All elastic constant C44 and maximum zone-centre phonon frequency without LO shift values in the following table come from PET-OMat-S calculations in UPET. The table covers 9 crystals of space group P3m1.

```
crystal     C44 (GPa)  max. phonon at Γ, no LO shift (cm⁻¹)
V4WCN4            184                                710.65
AlGa2AsN2          55                                686.13
TiNbC              33                                599.84
VSnPbC             21                                531.77
CaZnCd2O4          19                                507.58
Mg4SiSn3P8         21                                488.41
Mg2ZnCdS4          18                                382.72
Cd6Te3Se2S         12                                257.32
CdAg2Au            26                                152.71
```

I see a tendency for elastic constant C44 and maximum zone-centre phonon frequency without LO shift to go up together, with some exceptions. Among the exceptions I count CdAg2Au and CaZnCd2O4. Here the crystal with the higher elastic constant C44, CdAg2Au (26 GPa against 19 GPa), has the lower maximum zone-centre phonon frequency without LO shift (152.71 cm⁻¹ against 507.58 cm⁻¹). Among the 4 crystals that contain cadmium, the maximum zone-centre phonon frequency without LO shift averages 325.08 cm⁻¹. The remaining crystals average 603.36 cm⁻¹. Of all entries, V4WCN4 has the highest maximum zone-centre phonon frequency without LO shift, at 710.65 cm⁻¹, and CdAg2Au the lowest, at 152.71 cm⁻¹.